## A table of surface energy and mean nearest-neighbour distance for films with (111) faces that contain gold

The table lists the surface energy and mean nearest-neighbour distance of 10 films with (111) faces that contain gold, calculated with PBEsol in VASP 6.6.1.

```
crystal,crystal structure,film,surface energy (J/m²),mean nearest-neighbour distance (Å)
CuAu3(111),Cu3Au type,6.9 Å,1.09,2.75
ZnAu3(111),Cu3Au type,9.3 Å,0.90,2.82
NiAu3(111),Cu3Au type,6.8 Å,1.16,2.73
Cd3Au(111),Cu3Au type,7.4 Å,0.52,2.97
In2Au(111),antifluorite,11.3 Å,0.67,2.84
Co3Au(111),Cu3Au type,6.3 Å,1.83,2.44
Ag3Au(111),Cu3Au type,4.7 Å,1.00,2.86
AuPd3(111),Cu3Au type,6.8 Å,1.56,2.76
LiAu3(111),Cu3Au type,6.9 Å,0.99,2.79
Au(111),fcc,21.2 Å,0.98,2.88
```

The surface energy and the mean nearest-neighbour distance tend to move in opposite directions: a higher surface energy usually goes with a smaller mean nearest-neighbour distance. Ag3Au(111) goes against this tendency: its surface energy is higher than that of ZnAu3(111) (1.00 J/m² against 0.90 J/m²), yet its mean nearest-neighbour distance is larger (2.86 Å against 2.82 Å). Au(111) and In2Au(111) form another exception: Au(111) has the higher surface energy (0.98 J/m² against 0.67 J/m²), but its mean nearest-neighbour distance of 2.88 Å is larger than the 2.84 Å of In2Au(111). Co3Au(111) has the highest surface energy in the table, 1.83 J/m², and Cd3Au(111) has the lowest, 0.52 J/m².